This table gives 8 crystals of space group I422 and their density and net spin moment per atom. All values come from PBE calculations run in VASP.

```
crystal    density (g/cm³)  net moment per atom (μB)
LiCr2InF8             4.29                       0.7
MnFeSn4               8.28                       0.7
MnIn4Au               8.88                       0.6
MnCoSn4               8.37                       0.5
MnRuSn4               8.68                       0.5
MnIn4Cu               7.72                       0.4
Co10B4TeC             8.54                       0.2
MnAl4Cu               4.07                       0.2
```

No clear link between the density and the net spin moment per atom appears in these data. The density of MnRuSn4 and Co10B4TeC is nearly the same (8.68 g/cm³ and 8.54 g/cm³). Their net spin moment per atom values, 0.5 μB and 0.2 μB, are clearly apart.

Measured volumes are usually slightly smaller than those from PBE. The calculated densities are thus slightly too low.